Computed volume per atom, maximum zone-centre phonon frequency without LO shift and density for selected crystals that contain gallium

Using MACE with MACE-MPA-0, the volume per atom, maximum zone-centre phonon frequency without LO shift and density were calculated for each of 12 crystals that contain gallium, and the table records the results.

```
crystal	structure	volume per atom (Å³)	max. phonon at Γ, no LO shift (cm⁻¹)	density (g/cm³)
GaFe3	Fm-3m	12.3	234.89	8.00
GaAuTe2	R3m	32.0	197.38	6.76
NaGdGa6	P4/mmm	19.6	228.58	6.33
CaGa2CdPd	P4/nmm	21.4	183.18	6.19
Ga2Te5	I4/m	32.8	205.18	5.62
Ga2In2Sb3P	R3m	30.7	296.13	5.17
Ga3In2As5	I-4m2	26.1	243.45	5.17
Ga3Sb2P	Imm2	26.3	337.49	5.08
Al7GaCu4	R3m	16.2	266.77	4.38
ScAl3Ga2N6	P3m1	11.7	774.98	4.15
Al2Ga4SbP5	Cm	22.1	420.23	3.81
AlGaS3	Cm	19.6	439.39	3.27
```

The highest density in the table belonged to GaFe3, at 8.00 g/cm³, while AlGaS3 had the lowest density, at 3.27 g/cm³. On the whole, the density was lower where the maximum zone-centre phonon frequency without LO shift was higher. For GaFe3 compared with CaGa2CdPd, the tendency was reversed. The maximum zone-centre phonon frequency without LO shift was 234.89 cm⁻¹ against 183.18 cm⁻¹, while the density was 8.00 g/cm³ against 6.19 g/cm³, so GaFe3 had the higher maximum zone-centre phonon frequency without LO shift and still the higher density. We split the table into the 4 crystals that contain aluminium and the others. The mean density was 3.90 g/cm³ for the first group and 6.04 g/cm³ for the second.